## Results for cadmium-doped crystals that contain silicon: gap between filled and empty levels and change in volume per atom

For 13 cadmium-doped crystals that contain silicon, the gap between filled and empty levels and change in volume per atom were calculated with PBEsol using the unnamed code. The results are tabulated below.

\begin{tabular}{lrrrr}
\hline
crystal & crystal structure & defect & gap between filled and empty levels (eV) & change in volume (\%) \\
\hline
CuAgHgSiSe4 & I-4 & Cd-doped, cell of 32 atoms & 0.000 & -0.1 \\
BaSi2 & Pnma & Cd-doped, cell of 24 atoms & 0.182 & 0.3 \\
ScInSi2O7 & C2 & Cd-doped, cell of 44 atoms & 0.033 & 0.8 \\
ZnGa2SiAs4 & I-42m & Cd-doped, cell of 40 atoms & 0.000 & 0.9 \\
GaCuSiSe4 & I-4 & Cd-doped, cell of 35 atoms & 0.000 & 1.2 \\
ZnCu2SiS4 & Pmn2\_1 & Cd-doped, cell of 32 atoms & 1.280 & 1.6 \\
ZnAg2SiS4 & Pc & Cd-doped, cell of 32 atoms & 1.564 & 1.6 \\
MgGa2SiN4 & I-42m & Cd-doped, cell of 40 atoms & 0.051 & 1.8 \\
ZnAg2SiO4 & Pc & Cd-doped, cell of 32 atoms & 0.331 & 2.1 \\
Cu2SiS3 & Cmc2\_1 & Cd-doped, cell of 36 atoms & 0.000 & 2.4 \\
Si2N2O & Cmc2\_1 & Cd-doped, cell of 40 atoms & 0.000 & 2.6 \\
Cu2HgSiTe4 & I-42m & Cd-doped, cell of 32 atoms & 0.000 & 2.8 \\
SiO2 & P4\_12\_12 & Cd-doped, cell of 24 atoms & 0.135 & 9.1 \\
\hline
\end{tabular}

No clear relation between the gap between filled and empty levels and the change in volume per atom appeared in this table. Averaged over the 3 crystals that contain sulfur, the gap between filled and empty levels was 0.948 eV, against 0.073 eV for the rest.